## Calculated density of states near the Fermi level and distance to the site's neighbours of copper-doped crystals

Take 14 copper-doped crystals. Their density of states near the Fermi level and distance to the site's neighbours, as listed below, were obtained from PBEsol calculations in the unnamed code.

| crystal | crystal structure | defect | DOS within 0.4 eV of the Fermi level (states/eV per atom) | mean distance to neighbours (Å) |
|---|---|---|---|---|
| TaNi5 | F-43m | Cu-doped, cell of 24 atoms | 0.80 | 2.74 |
| Co3Rh | Cu3Au type | Cu-doped, cell of 32 atoms | 1.33 | 2.49 |
| MoN | P6_3mc | Cu-doped, cell of 32 atoms | 0.44 | 2.19 |
| FeIr4 | I4/m | Cu-doped, cell of 30 atoms | 0.95 | 2.69 |
| RuSi | CsCl type | Cu-doped, cell of 32 atoms | 0.23 | 2.51 |
| Al3Ni2 | P-3m1 | Cu-doped, cell of 45 atoms | 0.27 | 2.56 |
| W | bcc | Cu-doped, cell of 32 atoms | 0.48 | 2.73 |
| Ag3Au | I4/mmm | Cu-doped, cell of 32 atoms | 0.27 | 2.82 |
| MnGa4 | Im-3m | Cu-doped, cell of 30 atoms | 0.36 | 2.46 |
| V3Pt | Pm-3n | Cu-doped, cell of 32 atoms | 1.22 | 2.62 |
| LaAu | Cmcm | Cu-doped, −0.5% biaxial strain in the (001) plane, cell of 24 atoms | 0.85 | 3.08 |
| AuSn | NiAs type | Cu-doped, cell of 32 atoms | 0.33 | 2.75 |
| NbRu3 | P4/mmm | Cu-doped, −1.6% biaxial strain in the (001) plane, cell of 32 atoms | 1.01 | 2.70 |
| NaFe4Sb12 | Im-3 | Cu-doped, cell of 34 atoms | 0.65 | 2.62 |

In the table, Cu-doped LaAu has the largest distance to the site's neighbours. That value is 3.08 Å. At the other end sits Cu-doped MoN, with 2.19 Å. For these crystals, the distance to the site's neighbours and the density of states near the Fermi level show no clear link. Cu-doped W and Cu-doped NbRu3 almost match in distance to the site's neighbours: 2.73 Å against 2.70 Å. In density of states near the Fermi level they differ clearly: 0.48 states/eV per atom against 1.01 states/eV per atom.